We calculate the ionisation energy, electron affinity, minimum direct gap and surface energy of 11 films that contain oxygen with PBE in ABINIT 10.8.3, and the following table reports the results.

| crystal | crystal structure | film | ionisation energy (eV) | electron affinity (eV) | minimum direct gap (eV) | surface energy (J/m²) |
|---|---|---|---|---|---|---|
| CdO(110) | zinc blende | 5.5 Å | 5.58 | 4.8 | 0.82 | 0.7 |
| Ta2O5(010) | Pmmn | 6.6 Å | 5.62 | 3.7 | 2.97 | 0.7 |
| CaSc2CO2(100) | I4/mmm | 3.9 Å | 2.39 | 1.9 | 0.53 | 0.8 |
| TaNO(001) | P2_1/c | 7.7 Å | 6.88 | 4.9 | 1.99 | 1.5 |
| TiO2(10-11) | P3_121 | 7.8 Å | 7.86 | 4.5 | 3.50 | 0.3 |
| YBiO3(11-20) | P3m1 | 3.8 Å | 5.38 | 2.1 | 3.51 | 0.5 |
| CsClO3(100) | Pmn2_1 | 16.4 Å | 6.26 | 1.1 | 5.25 | 0.1 |
| RbAlO2(010) | Pna2_1 | 8.0 Å | 4.55 | 1.8 | 2.77 | 1.0 |
| TiGe2O6(001) | C2 | 17.6 Å | 8.14 | 4.2 | 3.92 | 0.4 |
| ZrO2(010) | P2_1/c | 10.5 Å | 3.65 | 1.7 | 1.99 | 2.2 |
| MgO(110) | rock salt | 9.0 Å | 4.69 | 2.6 | 2.05 | 2.2 |

On the whole, the surface energy falls as the minimum direct gap rises, although the trend admits exceptions. One exception concerns MgO(110) and CaSc2CO2(100): MgO(110) has the larger minimum direct gap, 2.05 eV compared with 0.53 eV, but its surface energy, 2.2 J/m², is higher than the 0.8 J/m² of CaSc2CO2(100).